Worked example: minimum direct gaps of crystals of two elements

The table holds calculated minimum direct gaps for 10 crystals of two elements. The method was G0W0@PBEsol, and the program was VASP. The crystal structures were relaxed beforehand with PBEsol. Unlike the other values, the mean atomic mass follows directly from the formula.

```json
[
  {"crystal": "BeO (wurtzite)", "minimum direct gap (eV)": 10.37, "mean atomic mass (u)": 12.5},
  {"crystal": "SiO2 (P3_121)", "minimum direct gap (eV)": 9.18, "mean atomic mass (u)": 20.0},
  {"crystal": "CaCl2 (Pnnm)", "minimum direct gap (eV)": 8.43, "mean atomic mass (u)": 37.0},
  {"crystal": "BeS (zinc blende)", "minimum direct gap (eV)": 7.15, "mean atomic mass (u)": 20.5},
  {"crystal": "SiC (wurtzite)", "minimum direct gap (eV)": 4.97, "mean atomic mass (u)": 20.0},
  {"crystal": "AlAs (wurtzite)", "minimum direct gap (eV)": 2.54, "mean atomic mass (u)": 51.0},
  {"crystal": "ZnSe (wurtzite)", "minimum direct gap (eV)": 2.37, "mean atomic mass (u)": 72.2},
  {"crystal": "PtS (P4_2/mmc)", "minimum direct gap (eV)": 1.33, "mean atomic mass (u)": 113.6},
  {"crystal": "RuSe2 (Pnnm)", "minimum direct gap (eV)": 1.09, "mean atomic mass (u)": 86.3},
  {"crystal": "HgTe (P3_121)", "minimum direct gap (eV)": 0.79, "mean atomic mass (u)": 164.1}
]
```

- Crystals with a larger minimum direct gap mostly have a lower mean atomic mass.
- Compare CaCl2 and SiC. The minimum direct gap is larger for CaCl2, 8.43 eV against 4.97 eV. Still, the mean atomic mass of CaCl2 is higher, 37.0 u against 20.0 u.
- BeO has the largest minimum direct gap in the table, 10.37 eV. The smallest minimum direct gap belongs to HgTe, with 0.79 eV.